We calculated the formation energy and volume per atom of 9 crystals that contain aluminium with revTPSS, using VASP, and collect the results here. Keep in mind that such calculations say nothing about whether every one of these crystals can be made, and some are known only from theory.

```json
[
  {"crystal": "TiAl12 (Im-3)", "formation energy (eV/atom)": -0.06, "volume per atom (Å³)": 16.8},
  {"crystal": "AlSb (zinc blende)", "formation energy (eV/atom)": -0.09, "volume per atom (Å³)": 29.5},
  {"crystal": "AlIn2SbAs2 (Imm2)", "formation energy (eV/atom)": -0.18, "volume per atom (Å³)": 28.6},
  {"crystal": "Al2In2SbAs2P (Pmm2)", "formation energy (eV/atom)": -0.23, "volume per atom (Å³)": 26.4},
  {"crystal": "NbAl (Cmmm)", "formation energy (eV/atom)": -0.30, "volume per atom (Å³)": 16.5},
  {"crystal": "Al4SbAsP2 (Pm)", "formation energy (eV/atom)": -0.37, "volume per atom (Å³)": 23.2},
  {"crystal": "AlBiO3 (R3m)", "formation energy (eV/atom)": -2.20, "volume per atom (Å³)": 11.1},
  {"crystal": "Ca2TaAlO6 (P4/mmm)", "formation energy (eV/atom)": -3.02, "volume per atom (Å³)": 11.7},
  {"crystal": "LaScAl2O6 (I-42m)", "formation energy (eV/atom)": -3.27, "volume per atom (Å³)": 10.2}
]
```

The volume per atom spans from 10.2 Å³ for LaScAl2O6 to 29.5 Å³ for AlSb. On the whole, a higher formation energy goes with a larger volume per atom, but not in every case.

Compare TiAl12 and AlIn2SbAs2. The formation energy is higher for TiAl12 (-0.06 eV/atom against -0.18 eV/atom), but the volume per atom of TiAl12 is smaller (16.8 Å³ against 28.6 Å³), contrary to the trend. Taking only the 4 crystals that contain antimony, the mean volume per atom is 26.9 Å³. The remaining crystals average 13.3 Å³.